### Calculated minimum direct gap, minimum optical phonon frequency and mean nearest-neighbour distance for crystals that contain bismuth

Let's start with the table. It holds the minimum direct gap, minimum optical phonon frequency and mean nearest-neighbour distance of 8 crystals that contain bismuth, all computed with PBE in the unnamed code.

```json
[
  {"crystal": "K4ZnBiAs", "structure": "R3m", "minimum direct gap (eV)": 0.53, "min. optical phonon at Γ (cm⁻¹)": 25.3, "mean nearest-neighbour distance (Å)": 3.0506},
  {"crystal": "Li2BiAsCl12", "structure": "P-1", "minimum direct gap (eV)": 0.54, "min. optical phonon at Γ (cm⁻¹)": -42.5, "mean nearest-neighbour distance (Å)": 2.4398},
  {"crystal": "AgBiO2", "structure": "C2/c", "minimum direct gap (eV)": 1.63, "min. optical phonon at Γ (cm⁻¹)": 26.0, "mean nearest-neighbour distance (Å)": 2.2397},
  {"crystal": "ScBiO3", "structure": "R3c", "minimum direct gap (eV)": 3.24, "min. optical phonon at Γ (cm⁻¹)": 72.2, "mean nearest-neighbour distance (Å)": 2.1131},
  {"crystal": "GaBiO3", "structure": "R-3c", "minimum direct gap (eV)": 2.53, "min. optical phonon at Γ (cm⁻¹)": -144.4, "mean nearest-neighbour distance (Å)": 2.0778},
  {"crystal": "BiFeO3", "structure": "R3c", "minimum direct gap (eV)": 1.07, "min. optical phonon at Γ (cm⁻¹)": 80.5, "mean nearest-neighbour distance (Å)": 2.0223},
  {"crystal": "Ca2NbBiO6", "structure": "Amm2", "minimum direct gap (eV)": 3.24, "min. optical phonon at Γ (cm⁻¹)": 64.0, "mean nearest-neighbour distance (Å)": 2.0154},
  {"crystal": "Li2BiAsF12", "structure": "P-1", "minimum direct gap (eV)": 2.83, "min. optical phonon at Γ (cm⁻¹)": 46.2, "mean nearest-neighbour distance (Å)": 1.9116}
]
```

Roughly speaking, the crystals with the larger minimum direct gap are the ones with the smaller mean nearest-neighbour distance, though there are exceptions. One pair that breaks the pattern is ScBiO3 and BiFeO3. The minimum direct gap of ScBiO3 is 3.24 eV and that of BiFeO3 is 1.07 eV, yet the mean nearest-neighbour distance of ScBiO3, 2.1131 Å, is larger than the 2.0223 Å of BiFeO3. When you read these phonon frequencies, treat any negative value as an imaginary frequency. That is the sign that this form of the structure isn't stable.